For 10 crystals of space group R-3m that contain oxygen, the electronic permittivity, c-axis lattice thermal conductivity at 300 K and longitudinal speed of sound were calculated in VASP at the PBEsol level and are listed below.

| crystal | electronic relative permittivity | c-axis lattice thermal conductivity at 300 K (W/(m K)) | longitudinal speed of sound (km/s) |
|---|---|---|---|
| GaCuO2 | 5.9 | 41.42 | 6.297 |
| LaCuO2 | 4.9 | 17.52 | 5.146 |
| Zn2GaIn3O8 | 4.7 | 14.81 | 6.051 |
| MgZnO2 | 4.0 | 8.95 | 7.374 |
| Mg3Zn2O5 | 3.8 | 6.25 | 7.697 |
| Mg3ZnO4 | 3.6 | 5.66 | 8.286 |
| Mg2ZnCdO4 | 4.4 | 4.75 | 6.716 |
| KYO2 | 3.6 | 4.21 | 6.159 |
| Ba2CuClO2 | 3.8 | 2.61 | 3.851 |
| Ba2AuClO2 | 3.8 | 1.95 | 3.329 |

Of the crystals in the table, 3 contain copper. Their mean electronic permittivity is 4.9, compared with 4.0 for the remainder. By and large, c-axis lattice thermal conductivity at 300 K increases along with electronic permittivity across these crystals. Against the tendency, Ba2CuClO2 shows a higher electronic permittivity than Mg3ZnO4 (3.8 vs. 3.6), while its c-axis lattice thermal conductivity at 300 K is lower (2.61 W/(m K) vs. 5.66 W/(m K)). Mg2ZnCdO4 and Mg3Zn2O5 form a further exception. Mg2ZnCdO4 has the higher electronic permittivity (4.4 against 3.8), yet its c-axis lattice thermal conductivity at 300 K (4.75 W/(m K)) is lower than that of Mg3Zn2O5 (6.25 W/(m K)).